Crystals that contain indium: effective electron mass and band gap

The table holds calculated effective electron mass and band gap for 10 crystals that contain indium. All runs used LDA in VASP 6.6.1. As is usual for LDA, the calculated band gaps are likely smaller than measured values.

| crystal | structure | electron mass (mₑ) | band gap (eV) |
|---|---|---|---|
| YInF6 | P4/mmm | 0.6 | 4.515 |
| Al2GaInO6 | R3 | 0.3 | 3.264 |
| In2Si3O9 | P6_3/mcm | 0.4 | 2.352 |
| Ba2GaInO4F2 | I4/mmm | 0.3 | 1.421 |
| AlInP2 | P3m1 | 0.3 | 1.337 |
| Sc2Ga2InN5 | R-3m | 0.4 | 0.880 |
| ZnIn2SiO6 | I4/m | 0.3 | 0.861 |
| AlInSbP | Cm | 0.1 | 0.801 |
| Al3InSb2As2 | Fmm2 | 0.1 | 0.474 |
| Y2Sc4AlInN8 | Fmmm | 0.2 | 0.450 |

I see a tendency for a larger effective electron mass to go with a larger band gap. It is not without exceptions. Compare Sc2Ga2InN5 with Al2GaInO6: Sc2Ga2InN5 has the larger effective electron mass (0.4 mₑ versus 0.3 mₑ), but a band gap (0.880 eV) that is smaller than that of Al2GaInO6 (3.264 eV). For band gap, the range runs from 0.450 eV for Y2Sc4AlInN8 up to 4.515 eV for YInF6.